### Table of formation energies for crystals that contain carbon

The following values of formation energies for 12 crystals that contain carbon are calculated, not measured. The calculations used RPA@r2SCAN as implemented in VASP. All structures used here had previously been relaxed with HSE06. The mean atomic mass column is derived from the formula, not from the calculations.

| crystal | structure | formation energy (eV/atom) | mean atomic mass (u) |
|---|---|---|---|
| CN | Pnnm | 0.45 | 13.0 |
| Mg3BeC2 | Pn-3m | 0.21 | 17.7 |
| CdCN2 | R-3m | 0.11 | 38.1 |
| SiCN2 | Pmn2_1 | 0.02 | 17.0 |
| Si6GeC5 | P31m | -0.06 | 25.1 |
| MgBe7C4 | P-43m | -0.14 | 11.3 |
| Si3CN4 | Pm | -0.39 | 19.0 |
| MgCN2 | R-3m | -0.67 | 16.1 |
| Al4SeCN2 | I-42m | -0.92 | 28.4 |
| Al4CSN2 | I-42m | -1.08 | 22.5 |
| NaLi3C2O6 | P-3m1 | -1.84 | 13.7 |
| Li2CO3 | P6_3/mmc | -1.88 | 12.3 |

In this table there is no clear relation between the mean atomic mass and the formation energy. In terms of formation energy, CN comes top with 0.45 eV/atom and Li2CO3 bottom with -1.88 eV/atom.